### Crystals of space group Imm2: effective electron mass and formation energy

Values of effective electron mass and formation energy for 8 crystals of space group Imm2 are given below. They were calculated with the unnamed plane-wave code at the r2SCAN+D3(BJ) level.

```
crystal     electron mass (mₑ)  formation energy (eV/atom)
In5AsP4                   0.06                       -0.36
AlGaInAs3                 0.07                       -0.45
Zn4CdTe4Se                0.11                       -0.58
Cd3SeS2                   0.13                       -0.81
LuGaO3                    0.34                       -2.91
Al5AsP3N                  0.35                       -0.71
LuYIn2O6                  0.38                       -2.77
LuYAl2O6                  0.79                       -3.65
```

In most cases, the crystal with the larger effective electron mass has the lower formation energy. Al5AsP3N and Cd3SeS2 go against this tendency. Al5AsP3N has the larger effective electron mass of the two (0.35 mₑ against 0.13 mₑ). Yet its formation energy is higher: -0.71 eV/atom against -0.81 eV/atom. The highest formation energy is found for In5AsP4, with -0.36 eV/atom. The lowest is found for LuYAl2O6, with -3.65 eV/atom.